Computed gap between filled and empty levels and maximum atomic spin moment for manganese-doped crystals that contain selenium

For 6 manganese-doped crystals that contain selenium, the gap between filled and empty levels and maximum atomic spin moment were calculated with r2SCAN using VASP, and the results are given in the table.

| crystal | crystal structure | defect | gap between filled and empty levels (eV) | max. spin moment of an atom (μB) |
|---|---|---|---|---|
| MgScSe2I | I-4m2 | Mn-doped, cell of 25 atoms | 0.00 | 4.190 |
| Mg5Te3Se2 | R-3m | Mn-doped, cell of 30 atoms | 0.92 | 4.429 |
| Cd2HgSeS2 | P3m1 | Mn-doped, cell of 24 atoms | 0.40 | 4.393 |
| KFeSe2 | C2/c | Mn-doped, cell of 32 atoms | 0.06 | 3.512 |
| ScBiSb2Se6 | – | Mn-doped, sheet, cell of 40 atoms | 0.26 | 4.004 |
| Cd4SeS3 | Pmm2 | Mn-doped, cell of 32 atoms | 1.25 | 4.384 |

In most cases, the gap between filled and empty levels is larger where the maximum atomic spin moment is larger. Counter to the trend, Mn-doped MgScSe2I shows a gap between filled and empty levels of 0.00 eV, which is smaller than the 0.06 eV found for Mn-doped KFeSe2, even though Mn-doped MgScSe2I has the larger maximum atomic spin moment (4.190 μB against 3.512 μB).